Below you'll find the net spin moments per atom of 9 crystals that contain niobium. Everything was calculated in Quantum ESPRESSO at the LDA level. Before any of this, the crystal structures were relaxed using PBE. The mean atomic mass is fixed by the formula alone and isn't an output of the calculations.

```
crystal    structure  net moment per atom (μB)  mean atomic mass (u)
NbRuPb2O6     P4/mbm                     0.064                    70
NbV3O8          Cmmm                     0.330                    31
TiNbPb2O6     P4/mmm                     0.000                    65
Sr2NbRuO6       I4/m                     0.080                    47
TiNb2RuO8       P2/m                     0.032                    39
Ba2NbCoO6     P4/mmm                     0.312                    52
Ba2NbFeO6     P4/mmm                     0.417                    52
ZrTiNbO6        P3m1                     0.099                    36
Nb2Co3Ag        R-3m                     0.586                    78
```

Nb2Co3Ag has the largest net spin moment per atom here, 0.586 μB. At the other end is TiNbPb2O6, with 0.000 μB. If you try to line up mean atomic mass against net spin moment per atom here, no pattern really shows up.